The table below lists 12 crystals of space group Imm2 that contain palladium with their volume per atom, formation energy and density, all calculated with r2SCAN in VASP.

```
crystal	volume per atom (Å³)	formation energy (eV/atom)	density (g/cm³)
AuPd	16.2	-0.0888	15.523
NiPdPtSi6	15.0	-0.2925	6.504
NiPdRuSi6	14.5	-0.3148	5.534
CoNiPdSi6	13.6	-0.3281	5.309
Co3PdRuSi10	13.6	-0.3426	5.426
Co2Ni2PdSi10	13.2	-0.3615	5.211
NiPdIrSi6	14.6	-0.3729	6.636
Pd3PtSiGe3	15.4	-0.3904	10.224
CsRbPdIBr5	34.8	-1.2534	4.510
CsRbPdBr5Cl	32.6	-1.3138	4.294
CsRbPdBrCl5	29.6	-1.4034	3.625
CsRbPdBr5F	32.0	-1.4392	4.287
```

On the whole, the formation energy goes up with the density: where the density is higher, the formation energy is mostly higher too. For Pd3PtSiGe3 against CoNiPdSi6 it works the other way: the higher density belongs to Pd3PtSiGe3 (10.224 g/cm³ against 5.309 g/cm³), but the formation energy of Pd3PtSiGe3 is lower (−0.3904 eV/atom against −0.3281 eV/atom). For the density, the range runs from 3.625 g/cm³ for CsRbPdBrCl5 up to 15.523 g/cm³ for AuPd. The mean density is 4.179 g/cm³ for the group of 4 crystals that contain bromine, against 7.546 g/cm³ outside that group.